Table of elastic constant C12 and net spin moment per atom for crystals of space group R-3m

We ran PBEsol calculations in the unnamed plane-wave code on 8 crystals of space group R-3m, and the table shows the resulting elastic constant C12 and net spin moment per atom.

| crystal | C12 (GPa) | net moment per atom (μB) |
|---|---|---|
| LiNiO2 | 163.2 | 0.25 |
| Ti2Co3Pt3 | 160.3 | 0.33 |
| BaSrMn2F12 | 44.3 | 0.38 |
| SrReF6 | 63.1 | 0.38 |
| NaCrS2 | 37.2 | 0.75 |
| KCrS2 | 33.4 | 0.75 |
| CdCoO2 | 150.6 | 0.76 |
| Gd2C | 37.1 | 5.09 |

The highest elastic constant C12 in the table belongs to LiNiO2 (163.2 GPa), and the lowest to KCrS2 (33.4 GPa). On the whole, the net spin moment per atom runs against the elastic constant C12: where the elastic constant C12 is higher, the net spin moment per atom tends to be smaller. The tendency does not hold for CdCoO2 and BaSrMn2F12. Although the elastic constant C12 of CdCoO2 is higher (150.6 GPa against 44.3 GPa), its net spin moment per atom is larger than that of BaSrMn2F12 (0.76 μB against 0.38 μB). NaCrS2 and Gd2C have nearly the same elastic constant C12, 37.2 GPa and 37.1 GPa, yet their net spin moment per atom differs clearly, at 0.75 μB and 5.09 μB.